Below are 9 crystals of three elements. Their volume per atom and density were calculated with PET-OMAD-S. The program was UPET. The mean atomic mass comes from the formula alone. No calculation was needed for it.

```
crystal                volume per atom (Å³)  mean atomic mass (u)  density (g/cm³)
Zr3HfO8 (P1)                           11.1                    48              7.2
ZnSe2C2 (Pc)                           15.1                    49              5.4
NaInO (P4/mmm)                         16.7                    51              5.1
GaAgO2 (I-42d)                         13.4                    52              6.5
B2SbAs (P3m1)                          15.7                    55              5.8
ZrPdSi (half-Heusler)                  18.3                    75              6.8
MgCd2Se3 (I-4m2)                       27.5                    81              4.9
Ca4Bi2O (I4/mmm)                       25.7                    85              5.5
In4Bi3Sb (P-43m)                       37.1                   151              6.8
```

The mean atomic mass and the volume per atom tend to rise together. There may be exceptions. The tendency does not hold for GaAgO2 and ZnSe2C2. The mean atomic mass of GaAgO2 is 52 u, that of ZnSe2C2 is 49 u. The volume per atom of GaAgO2 is 13.4 Å³, that of ZnSe2C2 is 15.1 Å³, so it is smaller for GaAgO2. In4Bi3Sb has the largest volume per atom, with 37.1 Å³. Zr3HfO8 has the smallest, with 11.1 Å³.